### Calculated effective electron mass and band gap of crystals of space group P3m1

The effective electron mass and band gap listed here for 6 crystals of space group P3m1 are calculated values. We obtained them with optB88-vdW in SIESTA 5.4.2. All crystal structures were first relaxed with rev-vdW-DF2, and the calculations were then done on those structures. Unlike the other columns, the mean atomic mass does not come from the calculations but from the formula of each crystal.

\begin{tabular}{lrrr}
\hline
crystal & electron mass (mₑ) & band gap (eV) & mean atomic mass (u) \\
\hline
ScGa2BN4 & 0.6 & 2.00 & 31.4 \\
YGa2BN4 & 0.5 & 1.33 & 36.9 \\
Ga2InBN4 & 0.2 & 0.97 & 40.1 \\
WMo3Te2Se6 & 0.8 & 0.66 & 100.1 \\
W4Te7Se & 0.5 & 0.53 & 142.3 \\
Mo4Te7Se & 0.8 & 0.40 & 113.0 \\
\hline
\end{tabular}

The band gap and the mean atomic mass mostly move in opposite directions: a larger band gap usually comes with a lower mean atomic mass. Compare W4Te7Se with Mo4Te7Se. Although W4Te7Se has the larger band gap (0.53 eV, against 0.40 eV), its mean atomic mass of 142.3 u is higher than the 113.0 u of Mo4Te7Se. The 3 crystals that contain selenium have a mean band gap of 0.53 eV. The others have a mean of 1.43 eV. The band gap ranges from 0.40 eV for Mo4Te7Se to 2.00 eV for ScGa2BN4.